# Results for films with (100) faces that contain oxygen: band gap and ionisation energy

Here are the band gap and ionisation energy I got for 17 films with (100) faces that contain oxygen. All values were calculated in CP2K 2026.2 with PBEsol. Before these runs, the structures had already been relaxed with PBE.

| crystal | crystal structure | film | band gap (eV) | ionisation energy (eV) |
|---|---|---|---|---|
| SiO2(100) | I4_1/amd | 7.1 Å | 4.4 | 7.5 |
| MgSiO3(100) | C2/m | 12.6 Å | 4.3 | 7.7 |
| Al2O3(100) | C2/m | 17.4 Å | 4.1 | 6.8 |
| NaTaO3(100) | Cmcm | 7.2 Å | 4.0 | 7.5 |
| ZrO2(100) | Pca2_1 | 5.3 Å | 3.7 | 7.4 |
| BaSrZrHfO6(100) | I-4 | 5.9 Å | 3.6 | 5.0 |
| ZrHfO4(100) | P2_1 | 10.2 Å | 3.5 | 7.3 |
| Mg5ZnO6(100) | C2/m | 12.8 Å | 3.0 | 5.2 |
| ScAlO3(100) | C2/m | 10.6 Å | 2.8 | 7.4 |
| YNbO4(100) | P2_1 | 5.2 Å | 2.8 | 6.9 |
| Sr2TiSnO6(100) | I4/m | 11.3 Å | 2.6 | 6.4 |
| HfTiO4(100) | C2/m | 15.4 Å | 2.2 | 6.1 |
| PbSbClO2(100) | Cmcm | 5.7 Å | 2.0 | 6.4 |
| InBiO3(100) | Pnma | 12.2 Å | 1.8 | 5.9 |
| TaVO5(100) | Pmn2_1 | 5.6 Å | 1.5 | 6.5 |
| LaCuSeO(100) | P4/nmm | 6.1 Å | 1.0 | 3.3 |
| MgCu2O3(100) | Pmmn | 8.1 Å | 0.1 | 4.7 |

The lowest ionisation energy belonged to LaCuSeO(100) (3.3 eV) and the highest ionisation energy to MgSiO3(100) (7.7 eV). There was a general tendency for a higher ionisation energy to go with a larger band gap.

TaVO5(100) and BaSrZrHfO6(100) did not fit this. The ionisation energy of TaVO5(100) was higher (6.5 eV against 5.0 eV), but its band gap was smaller, 1.5 eV against 3.6 eV. ScAlO3(100) and Al2O3(100) broke the trend as well: ScAlO3(100) had the higher ionisation energy (7.4 eV against 6.8 eV), yet its band gap was smaller than that of Al2O3(100) (2.8 eV against 4.1 eV).